The table lists density of states near the Fermi level and substitution energy for 9 indium-doped crystals that contain molybdenum. All values were calculated with r2SCAN in the unnamed plane-wave code.

\begin{tabular}{lrrrr}
\hline
crystal & crystal structure & defect & DOS within 0.4 eV of the Fermi level (states/eV per atom) & substitution energy (eV) \\
\hline
Mo3Sn & Pm-3n & In-doped, cell of 32 atoms & 0.550 & 0.238 \\
Al5Mo & P6\_322 & In-doped, cell of 36 atoms & 0.184 & 1.184 \\
Al8Mo3 & C2/m & In-doped, cell of 33 atoms & 0.177 & 1.241 \\
TiNb2MoSi8 & C222 & In-doped, cell of 24 atoms & 0.354 & 1.521 \\
ReMoTe2S2 & Imm2 & In-doped, cell of 24 atoms & 0.379 & 1.646 \\
TaMoN2 & P-6 & In-doped, cell of 36 atoms & 0.418 & 1.864 \\
W2MoN3 & P3m1 & In-doped, cell of 48 atoms & 0.589 & 2.329 \\
TaMo3N4 & P-3m1 & In-doped, cell of 32 atoms & 0.318 & 2.804 \\
MoP & WC type & In-doped, cell of 36 atoms & 0.373 & 4.208 \\
\hline
\end{tabular}

For In-doped MoP the substitution energy is 4.208 eV, the highest value here. For In-doped Mo3Sn it is 0.238 eV, the lowest value. Knowing the substitution energy of a crystal here says little about its density of states near the Fermi level. Defect energies are given for neutral defects. Atoms are exchanged with the pure elements.